The lattice parameter c, volume per atom and density given below for 9 crystals of space group P-4m2 that contain carbon come from calculations with optB88-vdW in VASP 6.6.1.

| crystal | c (Å) | volume per atom (Å³) | density (g/cm³) |
|---|---|---|---|
| SiGe2C | 5.22 | 17.13 | 4.492 |
| ScInSnC2 | 6.17 | 20.97 | 4.791 |
| ScZnInC2 | 5.38 | 15.67 | 5.279 |
| Ge3C | 5.33 | 17.93 | 5.324 |
| ScInCdC2 | 5.58 | 17.69 | 5.560 |
| ScInHgC2 | 5.67 | 18.28 | 6.984 |
| SiPbC2 | 4.93 | 14.12 | 7.624 |
| SnPbC2 | 5.22 | 17.74 | 8.190 |
| GePbC2 | 5.04 | 15.29 | 8.249 |

- Across the table, the lattice parameter c ranges from 4.93 Å for SiPbC2 to 6.17 Å for ScInSnC2.
- The lattice parameter c and the volume per atom broadly rise together: a larger lattice parameter c usually comes with a larger volume per atom.
- A counterexample is ScZnInC2, whose lattice parameter c (5.38 Å) is larger than that of SnPbC2 (5.22 Å) but whose volume per atom (15.67 Å³) is smaller than the value for SnPbC2 (17.74 Å³).
- Taken as a group, the 4 crystals that contain indium average 5.70 Å in lattice parameter c, against 5.15 Å for all other entries.
- Along SiPbC2 4.93 Å, GePbC2 5.04 Å, SnPbC2 5.22 Å, with only one element changing down its group, the lattice parameter c goes up each time.